### Calculated longitudinal speed of sound, Debye temperature and mean nearest-neighbour distance for crystals of space group Imm2

The table below lists the longitudinal speed of sound, Debye temperature and mean nearest-neighbour distance of 11 crystals of space group Imm2, all calculated with PET-OMAD-S in UPET 0.3.1.

```
crystal,longitudinal speed of sound (km/s),elastic Debye temperature (K),mean nearest-neighbour distance (Å)
Al4GaIn2N7,7.5,598,1.934
TaVN2,7.3,685,2.100
B3Sb2As,5.9,464,2.136
BeCd2SeS2,4.5,267,2.358
ZnCd2S3,4.5,254,2.390
Zn5TeSe3S,4.3,270,2.434
Mg3Se2S,4.8,242,2.491
Al3SbAs2,5.2,335,2.491
Al2In3As5,4.4,267,2.521
W4Si7Ge,6.5,553,2.589
ZrHfV2Re2,4.4,251,2.732
```

The highest longitudinal speed of sound belongs to Al4GaIn2N7 (7.5 km/s), while Zn5TeSe3S has the lowest (4.3 km/s). There is a general tendency in the table for a higher longitudinal speed of sound to go along with a higher Debye temperature. Compare Mg3Se2S and Zn5TeSe3S: the longitudinal speed of sound is higher for Mg3Se2S (4.8 km/s, against 4.3 km/s), while the Debye temperature is lower (242 K, against 270 K). The 4 crystals that contain sulfur have a mean longitudinal speed of sound of 4.5 km/s, while the rest average 5.9 km/s.